**Band gaps across crystals of three elements**

We calculated the band gaps of 15 crystals of three elements with RPBE, using ABINIT 10.8.3, and collected the results in the table below. Relaxation of the structures was done separately, with PBEsol. Mean atomic masses were taken from the formulas rather than calculated.

\begin{tabular}{lrrr}
\hline
crystal & structure & band gap (eV) & mean atomic mass (u) \\
\hline
Mg2SiO4 & spinel & 5.21 & 20.10 \\
Mg2SiS4 & spinel & 1.31 & 29.28 \\
TiGeO3 & cubic perovskite & 2.19 & 33.70 \\
Sc3InN4 & P-6m2 & 1.44 & 38.21 \\
CsRbH2 & R-3m & 2.71 & 55.10 \\
HfGeO3 & cubic perovskite & 1.61 & 59.82 \\
Li2TiTa & Pmm2 & 0.00 & 60.67 \\
TlTcO4 & I4\_1/a & 2.25 & 60.90 \\
PbGeO3 & cubic perovskite & 0.00 & 65.57 \\
ZrPtSi4 & Amm2 & 0.00 & 66.44 \\
Cs3ZnCl5 & I4/mcm & 4.76 & 71.26 \\
Cs3CdCl5 & I4/mcm & 3.85 & 76.49 \\
Sr3SbN & Pm-3m & 0.26 & 79.73 \\
PbClF & P4/nmm & 3.65 & 87.22 \\
GaInSb2 & P-4m2 & 0.00 & 107.02 \\
\hline
\end{tabular}

In the table, 3 crystals contain chlorine. Their mean band gap is 4.09 eV, compared with 1.42 eV for the rest. In this set, the band gap and the mean atomic mass seem to vary independently of each other.